The table below lists the shear modulus, Debye temperature, density and mean nearest-neighbour distance of 18 crystals that contain phosphorus, all calculated with SevenNet-l3i5 in SevenNet.

```
crystal        structure  shear modulus (GPa)  elastic Debye temperature (K)  density (g/cm³)  mean nearest-neighbour distance (Å)
AlBP2              P-4m2                   59                            621            2.786                               2.0543
AlGa3PN3              Pm                   57                            480            4.818                               1.9869
TaNbP2              Imm2                   98                            443            8.685                               2.5344
W3PN2              P-62c                  117                            419           14.502                               2.2593
BaTaPO2           P4/mmm                   78                            417            7.373                               2.3455
Al2AsP               R3m                   36                            411            3.015                               2.4037
Al3Ga3AsP5            Cm                   39                            407            3.395                               2.3827
Al3As2P             Imm2                   34                            382            3.226                               2.4117
AlGaInP3            Imm2                   37                            371            3.720                               2.4221
Al4SbAsP2           Pmm2                   32                            362            3.220                               2.4514
AgSi2P3               Cm                   26                            329            3.675                               2.2750
GaInP2              P3m1                   35                            326            4.324                               2.4411
BaSrCuP2          Cmc2_1                   21                            242            4.265                               2.6526
Ta2NbAs2P             Pm                   34                            240            9.606                               2.5564
Al2GaIn5Sb5P3         Pm                   20                            217            4.823                               2.5977
In5Sb2As2P          Imm2                   19                            201            5.256                               2.6880
In6Sb3AsP2          Pmm2                   19                            201            5.172                               2.6978
AlGaIn4Bi4P2        C222                   13                            156            6.041                               2.7275
```

W3PN2 has the highest shear modulus in the table at 117 GPa, and AlGaIn4Bi4P2 the lowest at 13 GPa. On the whole, shear modulus goes up with Debye temperature: where the Debye temperature is higher, the shear modulus tends to be higher too. Compare AlBP2 and W3PN2: AlBP2 has a Debye temperature of 621 K and W3PN2 one of 419 K, so AlBP2 has the higher Debye temperature. Its shear modulus is lower, though: 59 GPa for AlBP2, 117 GPa for W3PN2. Averaged over the 3 crystals that contain tantalum, the shear modulus is 70 GPa. For the rest it is 38 GPa. The Debye temperature hardly differs between BaTaPO2 (417 K) and Al2AsP (411 K), yet the shear modulus does: 78 GPa against 36 GPa.

Not all of these crystals are necessarily makeable, and these calculations can't settle that. Some exist only on paper.